## Crystals of space group P2_1/c: volume per atom and maximum atomic spin moment from calculation

Unnamed-code calculations at the PBEsol level supplied the volume per atom and maximum atomic spin moment of the 7 crystals of space group P2_1/c collected here.

```
crystal  volume per atom (Å³)  max. spin moment of an atom (μB)
NbVO4                   10.79                             1.296
HfVO4                   11.02                             0.783
Na2CuF4                 12.28                             0.700
VP2O7                   13.09                             0.804
HfVS4                   18.62                             0.936
NbVSe4                  19.89                             1.208
HfVSe4                  21.32                             1.161
```

Knowing the volume per atom of a crystal here says little about its maximum atomic spin moment. Splitting the table helps: the 3 entries that contain oxygen average 11.63 Å³ in volume per atom, the remaining ones 18.03 Å³.